Calculated effective hole mass, effective electron mass and mean nearest-neighbour distance across crystals of four elements

Using VASP with PBEsol, we calculated the effective hole mass, effective electron mass and mean nearest-neighbour distance of 15 crystals of four elements, and the results are collected in the table. Mean atomic mass is not a calculated result but follows from the chemical formula.

```
crystal      structure  mean atomic mass (u)  hole mass (mₑ)  electron mass (mₑ)  mean nearest-neighbour distance (Å)
YTaSi2O8         I-4m2                    38            2.43               1.856                               1.7218
HfTiSi2C4         P3m1                    41            1.90               0.552                               1.9471
CsLiH2O2            Pm                    29            1.45               0.505                               1.4481
LaTi2TaO8        I-4m2                    45            1.25               1.051                               1.8807
ScZn4AlO7     P6_3/mmc                    34            1.18               0.281                               1.9489
Ta3NbN4O4           Cm                    63            1.08               1.203                               1.9447
LuYAl2O6         I-42m                    41            1.00               0.697                               1.9487
YAlB2N4           P3m1                    24            0.78               1.587                               1.7141
SrTiAl2O6       P4/mmm                    29            0.62               0.865                               1.9604
CaGaInTe4          I-4                   105            0.49               0.215                               2.7344
Zr2HfSn3O9        Cmmm                    57            0.39               0.259                               2.1241
ZnSnTeSe          P3m1                    98            0.32               0.389                               2.6418
MgZn4CdTe6          Cm                    97            0.26               0.095                               2.6555
Al4In2As5P          Cm                    62            0.22               0.101                               2.4595
Al3Ga4InAs8        R3m                    67            0.11               0.045                               2.4645
```

At 2.43 mₑ, the effective hole mass of YTaSi2O8 is the largest listed. Al3Ga4InAs8 sits at the other end with 0.11 mₑ. As a rule, though not always, the entries with a larger mean nearest-neighbour distance show a smaller effective hole mass. Consider HfTiSi2C4 and YAlB2N4. Although the mean nearest-neighbour distance of HfTiSi2C4 is larger (1.9471 Å against 1.7141 Å), its effective hole mass is larger: 1.90 mₑ against 0.78 mₑ.